Overview of ionisation energy and band gap for films that contain lithium

I've put the ionisation energy and band gap of 11 films that contain lithium into the table below. The figures come from PBE0@PBE calculations run in GPAW 26.7.0. The crystal structures themselves come from an earlier relaxation with PBE.

```
crystal	crystal structure	film	ionisation energy (eV)	band gap (eV)
Na2LiGaAs2(110)	Cmce	13.9 Å	4.85	1.956
Li3Sb(0001)	P6_3/mmc	8.3 Å	3.84	2.276
Li2SnN2(10-11)	P-3m1	5.1 Å	4.80	2.531
LiZnP(110)	half-Heusler	18.3 Å	5.01	2.608
Li2ZnCdP2(11-20)	R3m	4.2 Å	5.04	2.814
Li2NbBiO6(11-20)	R-3	10.5 Å	8.78	2.836
Li2HfN2(10-11)	P-3m1	5.0 Å	3.73	2.895
LiInSe2(010)	Pna2_1	17.1 Å	7.05	3.258
Li2AgBr3(010)	C2/m	6.0 Å	7.44	4.795
Li3Zn2SbO6(010)	C2/m	13.7 Å	7.45	4.799
Li2CO3(001)	C2/c	5.8 Å	7.83	7.367
```

Of all the crystals here, Li2CO3(001) has the largest band gap (7.367 eV) and Na2LiGaAs2(110) the smallest (1.956 eV). In most cases a higher ionisation energy goes with a larger band gap, although there are exceptions. Na2LiGaAs2(110) has a higher ionisation energy than Li2HfN2(10-11) (4.85 eV against 3.73 eV), but its band gap, 1.956 eV, is smaller than that of Li2HfN2(10-11), 2.895 eV.